Crystals of the CsCl type compared by transverse speed of sound and formation energy

Each row of the table belongs to one of 11 crystals of the CsCl type and shows its transverse speed of sound and formation energy, as MACE calculates them with MACE-MPA-0.

```
crystal,transverse speed of sound (km/s),formation energy (eV/atom)
AlRh,3.61,-1.1053
ScPd,2.20,-0.9005
HfRu,2.55,-0.8121
TiRu,3.46,-0.7665
ZrRu,2.85,-0.6437
RuSi,3.74,-0.6383
SrHg,1.50,-0.5341
FeSi,4.85,-0.5203
ScCu,2.85,-0.2764
LiPb,1.37,-0.2729
MnW,2.22,0.0957
```

Across the table, the transverse speed of sound and the formation energy vary without any evident connection.